Here we look at 9 crystals of two elements. Their volume per atom, formation energy and density of states near the Fermi level were calculated with vdW-DF3-opt1 in Quantum ESPRESSO and are given in the table. The mean atomic mass simply follows from each formula and does not come from the calculations.

| crystal | structure | volume per atom (Å³) | formation energy (eV/atom) | DOS within 0.2 eV of the Fermi level (states/eV per atom) | mean atomic mass (u) |
|---|---|---|---|---|---|
| AlAg7 | Fm-3m | 16.736 | −0.04 | 0.227 | 98 |
| AlCu7 | Fm-3m | 11.659 | −0.09 | 0.262 | 59 |
| InAg5 | P-62m | 17.603 | −0.04 | 0.280 | 109 |
| HgSe | P6_3/mmc | 28.479 | −0.04 | 0.448 | 140 |
| Ta3In | P4/mmm | 18.533 | 0.05 | 0.565 | 164 |
| Nb3In | P4/mmm | 18.499 | −0.03 | 0.642 | 98 |
| InMo3 | P4/mmm | 16.859 | 0.27 | 0.664 | 101 |
| InPd5 | P-62m | 15.481 | −0.31 | 0.804 | 108 |
| Ta5Mo3 | P4/mmm | 16.687 | −0.17 | 0.861 | 149 |

The largest volume per atom belongs to HgSe (28.479 Å³). The smallest volume per atom belongs to AlCu7 (11.659 Å³). On the whole, the formation energy goes up with the volume per atom: where the volume per atom is larger, the formation energy tends to be higher too.

The tendency does not hold everywhere. Compare HgSe and InMo3: the volume per atom is 28.479 Å³ for HgSe and 16.859 Å³ for InMo3, while the formation energy is −0.04 eV/atom for HgSe and 0.27 eV/atom for InMo3, so the formation energy of HgSe is lower. AlAg7 (16.736 Å³) and InMo3 (16.859 Å³) match closely in volume per atom. In formation energy they are clearly apart, with −0.04 eV/atom and 0.27 eV/atom.